For 7 crystals that contain aluminium we calculated the formation energy, band gap, volume per atom and density with AM05, using Quantum ESPRESSO 7.5, and collected the results in the table below.

\begin{tabular}{lrrrrr}
\hline
crystal & structure & formation energy (eV/atom) & band gap (eV) & volume per atom (Å³) & density (g/cm³) \\
\hline
NbAlRu2 & Heusler & -0.6263 & 0.000 & 14.306 & 9.34 \\
Al2Ni7Ge2 & P-6m2 & -0.3867 & 0.000 & 11.868 & 7.76 \\
NbAlW2 & Heusler & 0.1516 & 0.000 & 15.732 & 12.87 \\
Al2CuAg & P-6m2 & -0.0940 & 0.000 & 14.694 & 6.37 \\
Al2CO & I-42d & -1.1546 & 1.781 & 11.278 & 3.02 \\
ScAlO3 & R-3 & -3.1597 & 4.700 & 9.823 & 4.05 \\
ScAlO3 & R3c & -3.1968 & 4.784 & 9.830 & 4.05 \\
\hline
\end{tabular}

Across the table, a higher density tends to go with a smaller band gap. ScAlO3 (R3c) and Al2CO go against this tendency. ScAlO3 (R3c) has the higher density of the two (4.05 g/cm³ against 3.02 g/cm³), yet its band gap (4.784 eV) is larger than that of Al2CO (1.781 eV). On average, the density is 3.71 g/cm³ for the 3 crystals that contain oxygen, and 9.08 g/cm³ for the rest. NbAlW2 has the highest density in the table, at 12.87 g/cm³. The lowest density belongs to Al2CO, at 3.02 g/cm³.